**Table of bulk modulus, density and volume per atom: crystals of two elements**

This entry records bulk modulus, density and volume per atom for 11 crystals of two elements. None of the values are measured: each comes from a PBEsol calculation in VASP 6.6.1.

| crystal | structure | bulk modulus (GPa) | density (g/cm³) | volume per atom (Å³) |
|---|---|---|---|---|
| KNa3 | Fm-3m | 6.52 | 1.0 | 43.26 |
| CsCl | P6_3/mmc | 11.29 | 2.8 | 50.54 |
| CsF | P6_3/mmc | 20.26 | 4.0 | 31.80 |
| NaAs2 | cubic Laves | 55.62 | 4.5 | 21.20 |
| Cd4N | Pm-3m | 73.78 | 8.0 | 19.36 |
| SiGe | P-6m2 | 81.30 | 3.9 | 21.23 |
| PdSe | NiAs type | 132.58 | 8.6 | 17.86 |
| NiCu2 | fluorite | 136.29 | 7.9 | 13.07 |
| Gd2O3 | P-3m1 | 145.12 | 8.7 | 13.87 |
| ZrCr2 | cubic Laves | 194.27 | 7.4 | 14.58 |
| TaB2 | P6_3/mmc | 298.20 | 11.6 | 9.65 |

Bulk modulus runs from 6.52 GPa for KNa3 up to 298.20 GPa for TaB2. On the whole, crystals with a higher bulk modulus have a smaller volume per atom. The tendency is not without exceptions. ZrCr2 goes against this: its bulk modulus is higher than that of NiCu2 (194.27 GPa against 136.29 GPa), yet its volume per atom is larger (14.58 Å³ against 13.07 Å³).